Here we give the electron affinity, minimum direct gap and ionisation energy of 10 films that contain chlorine. The values come from PBEsol calculations in GPAW 26.7.0.

\begin{tabular}{lrrrrr}
\hline
crystal & crystal structure & film & electron affinity (eV) & minimum direct gap (eV) & ionisation energy (eV) \\
\hline
Si4Cl(0001) & – & 13 Å, H-capped, Cl at the surface & 4.95 & 1.1 & 5.46 \\
LiAgCl2(11-20) & R-3m & 7.4 Å & 3.34 & 2.6 & 5.86 \\
ZnCl2(100) & Pna2\_1 & 9.6 Å & 3.89 & 3.2 & 7.12 \\
Na4H2BrCl(11-20) & – & 7 Å, Br at the surface & 1.69 & 3.4 & 5.00 \\
Rb2CdCl4(100) & I4/mmm & 10.4 Å & 3.00 & 3.6 & 6.24 \\
Cs5RbCl6(10-10) & P-3m1 & 4.2 Å & 1.26 & 3.7 & 4.93 \\
PbCl2(110) & fluorite & 4.9 Å & 3.26 & 3.8 & 6.82 \\
CsSrCl3(110) & Cmcm & 4.1 Å & 2.20 & 4.2 & 6.44 \\
K3Na2Cl5(100) & Immm & 8.3 Å & 1.59 & 4.3 & 5.90 \\
SrCl2(111) & fluorite & 12.0 Å & 1.98 & 5.5 & 7.23 \\
\hline
\end{tabular}

Of all crystals here, Si4Cl(0001) has the largest electron affinity. Its value is 4.95 eV. The smallest electron affinity belongs to Cs5RbCl6(10-10), with 1.26 eV. The minimum direct gap and the electron affinity tend to move in opposite ways. A larger minimum direct gap usually comes with a smaller electron affinity. Na4H2BrCl(11-20) and PbCl2(110) are a counterexample. With 3.8 eV against 3.4 eV, PbCl2(110) has the larger minimum direct gap. But its electron affinity is larger: 3.26 eV, against 1.69 eV for Na4H2BrCl(11-20). SrCl2(111) and Cs5RbCl6(10-10) also break the trend. The minimum direct gap of SrCl2(111) is larger, at 5.5 eV against 3.7 eV. But the electron affinity of SrCl2(111) is larger, at 1.98 eV against 1.26 eV.